**Films that contain oxygen: ionisation energy and electron affinity**

The table lists the ionisation energy and electron affinity of 13 films that contain oxygen, calculated with PBE+D3 in SIESTA 5.4.2. The geometries come from a prior relaxation with PBEsol.

```
crystal           crystal structure    film  ionisation energy (eV)  electron affinity (eV)
SiO2(110)                    rutile  11.9 Å                    7.97                    4.21
SnSiO4(100)                 P-42_1m   8.9 Å                    7.46                    5.62
ZnSnO3(0001)                    R-3   9.4 Å                    6.78                    4.53
Al2O3(001)                     C2/m  10.9 Å                    6.62                    3.82
Ge2N2O(010)                  Cmc2_1   8.7 Å                    6.48                    4.78
LaBO3(010)                     Pnma   7.6 Å                    6.14                    2.48
AlInO3(10-10)              P6_3/mmc   8.5 Å                    5.70                    4.29
MgZn2CdO4(11-20)               P3m1   5.0 Å                    5.50                    3.75
Mg4CdO5(010)                   Immm   4.4 Å                    4.91                    2.59
MgZnO2(110)                  P4/mmm   4.2 Å                    4.55                    3.00
MgO(110)                  rock salt  11.9 Å                    4.35                    2.16
NaAgO(110)                   I4/mmm   6.6 Å                    3.81                    2.17
NaLaO2(11-20)                  R-3m   7.3 Å                    3.44                    0.58
```

The largest electron affinity belongs to SnSiO4(100) with 5.62 eV, the smallest electron affinity to NaLaO2(11-20) with 0.58 eV. Electron affinity and ionisation energy mostly change together, with larger electron affinities going along with higher ionisation energies. The trend does not always hold. Ge2N2O(010) has a larger electron affinity than SiO2(110) (4.78 eV against 4.21 eV), yet its ionisation energy is lower: 6.48 eV compared with 7.97 eV. A further case is AlInO3(10-10) against Al2O3(001). Although AlInO3(10-10) has the larger electron affinity (4.29 eV versus 3.82 eV), its ionisation energy is lower, at 5.70 eV compared with 6.62 eV for Al2O3(001). Similar electron affinity does not mean similar ionisation energy: SiO2(110) and AlInO3(10-10) have electron affinities of 4.21 eV and 4.29 eV, yet ionisation energies of 7.97 eV and 5.70 eV.